Calculated with SevenNet-0 in SevenNet 0.13.0: density, minimum optical phonon frequency, elastic constant C12 and elastic constant C11 of 10 crystals of three elements.

```
crystal                density (g/cm³)  min. optical phonon at Γ (cm⁻¹)  C12 (GPa)  C11 (GPa)
Co3Cu4Pt (P3m1)                 10.681                             28.9     171.60        264
Ta2Cu3Ag (P3m1)                 11.810                             38.0     162.88        177
Zn3BeS4 (P3m1)                   3.669                             60.2      54.70        115
TiCo2Ag (P-6m2)                  8.113                             68.8     132.21        180
Sr2ClF3 (R3m)                    3.592                             69.7      32.45         84
Mn2FeNi9 (P4/mmm)                8.574                             87.7     146.00        231
AlCoCu (P3m1)                    6.711                            111.2     113.76        226
YAlO3 (P3m1)                     4.237                            124.8      95.64        219
KNaO (half-Heusler)              2.294                            143.0      10.13         82
AlCuRh (half-Heusler)            6.963                            188.5     150.47        143
```

Elastic constant C12 and density tend to rise together. A higher elastic constant C12 usually comes with a higher density. Against the trend, Co3Cu4Pt has a higher elastic constant C12 than Ta2Cu3Ag, 171.60 GPa against 162.88 GPa, and a density that is lower, 10.681 g/cm³ against 11.810 g/cm³. Mean density: 9.041 g/cm³ for the 4 crystals that contain copper, 5.080 g/cm³ for the others. The density ranges from 2.294 g/cm³ for KNaO to 11.810 g/cm³ for Ta2Cu3Ag.